The following table gives the density and volume per atom of 11 crystals that contain carbon, as calculated with LDA in VASP. Values of the mean atomic mass were taken from the chemical formula and did not come from the calculations.

| crystal | mean atomic mass (u) | density (g/cm³) | volume per atom (Å³) |
|---|---|---|---|
| SrC2 (C2/c) | 37 | 3.4 | 18.00 |
| BaC2 (C2/c) | 54 | 4.0 | 22.11 |
| Ti2AlC (P6_3/mmc) | 34 | 4.2 | 13.30 |
| Ti2C (Fd-3m) | 36 | 4.7 | 12.70 |
| Ti3C2 (P6_3/mmc) | 34 | 4.7 | 11.78 |
| Cr2AlC (P6_3/mmc) | 36 | 5.6 | 10.54 |
| La3SnC (Pm-3m) | 109 | 6.9 | 26.52 |
| LuC2 (Immm) | 66 | 8.7 | 12.70 |
| LuNiC2 (Amm2) | 64 | 9.8 | 10.92 |
| WC (WC type) | 98 | 16.0 | 10.19 |
| WC (rock salt) | 98 | 16.0 | 10.16 |

Crystals with a larger volume per atom generally had a lower density. An exception to this tendency was La3SnC: its volume per atom was larger than that of Ti2AlC (26.52 Å³ against 13.30 Å³), yet its density was higher (6.9 g/cm³ against 4.2 g/cm³). Although La3SnC had the larger volume per atom, it was the denser of the two because its atoms were heavier on average, with a mean atomic mass of 109 u against 34 u for Ti2AlC. The largest volume per atom in the table was found for La3SnC (26.52 Å³), the smallest for WC (rock salt) (10.16 Å³).